## Computed values for point defects in crystals that contain sulfur: maximum shift of a host atom, outward shift of the neighbours and gap between filled and empty levels

The maximum shift of a host atom, outward shift of the neighbours and gap between filled and empty levels of 12 point defects in crystals that contain sulfur are shown below. They were computed with tblite at the GFN1-xTB level.

```
crystal    crystal structure                                                                 defect  max. shift of a host atom (Å)  mean outward shift of neighbours (Å)  gap between filled and empty levels (eV)
W3MoSe2S6               P3m1                              W vacancy (site 2 of 3), cell of 35 atoms                           0.10                                −0.046                                      0.00
W3MoSe7S                P3m1                             Se vacancy (site 4 of 7), cell of 35 atoms                           0.19                                −0.151                                      0.59
TiSeS                      –                                    Se vacancy, sheet, cell of 35 atoms                           0.38                                 0.373                                      0.00
W2MoS6                     –                              S-on-Mo antisite, sheet, cell of 36 atoms                           0.09                                −0.007                                      0.58
MoS2                P6_3/mmc  S vacancy, +1.5% biaxial strain in the (0001) plane, cell of 23 atoms                           0.15                                −0.091                                      0.63
WMoSeS3                 P3m1                              S vacancy (site 3 of 6), cell of 35 atoms                           0.12                                −0.106                                      0.65
W3MoS8                  Imm2                              W vacancy (site 2 of 2), cell of 23 atoms                           0.35                                −0.006                                      0.34
W2Se3S                 P-6m2                                     Se-on-S antisite, cell of 36 atoms                           0.04                                 0.036                                      0.92
WMo3Se6S2               P3m1                             Se vacancy (site 4 of 6), cell of 35 atoms                           0.23                                −0.185                                      0.55
WSeS                    C2/m                       S-on-Se antisite (site 1 of 2), cell of 24 atoms                           0.03                                −0.016                                      1.60
W3MoSe6S2               P3m1                       Mo-on-W antisite (site 3 of 3), cell of 36 atoms                           0.03                                 0.027                                      0.73
NbSeS                      –                                    Nb vacancy, sheet, cell of 35 atoms                           0.65                                −0.171                                      0.00
```

The gap between filled and empty levels and the maximum shift of a host atom tend to move in opposite directions. A larger gap between filled and empty levels usually goes with a smaller maximum shift of a host atom. The Se vacancy in W3MoSe7S goes against this tendency when set beside the W vacancy in W3MoSe2S6. Its gap between filled and empty levels is larger (0.59 eV against 0.00 eV). Its maximum shift of a host atom is larger (0.19 Å against 0.10 Å). The 9 crystals that contain tungsten have a mean maximum shift of a host atom of 0.13 Å. The others have a mean of 0.39 Å.